# Computed band gaps for a set of crystals of space group R3m that contain selenium

The table lists the band gaps of 14 crystals of space group R3m that contain selenium, calculated with PBEsol in FLEUR. The column for the mean atomic mass is derived from the chemical formula of each crystal.

| crystal | mean atomic mass (u) | band gap (eV) |
|---|---|---|
| GeSb2Te2Se2 | 104.2 | 0.000 |
| CdHgSeS | 106.0 | 0.000 |
| InSbSe3 | 94.7 | 0.000 |
| ScInSeS | 67.7 | 0.000 |
| GeBi2Te2Se2 | 129.1 | 0.000 |
| MgHgTeSe | 107.9 | 0.224 |
| Ge4SnTe2Se3 | 90.1 | 0.276 |
| Zn2TeSe | 84.3 | 0.510 |
| ZnCdSe2 | 83.9 | 0.621 |
| MgPbSeS | 85.6 | 0.669 |
| MgCd3Se2S2 | 72.9 | 0.814 |
| MgCdSe2 | 73.7 | 1.246 |
| Zn2SeS | 60.4 | 1.419 |
| Be3CdSe3S | 51.1 | 2.529 |

Crystals with a larger band gap tend to have a lower mean atomic mass. One deviation is found for MgPbSeS and ScInSeS. The band gap is 0.669 eV for MgPbSeS and 0.000 eV for ScInSeS, while the mean atomic mass is 85.6 u and 67.7 u, so the mean atomic mass of MgPbSeS is higher despite its larger band gap. Of the crystals listed, 5 contain cadmium. Their mean band gap is 1.042 eV, against 0.344 eV for the remaining entries.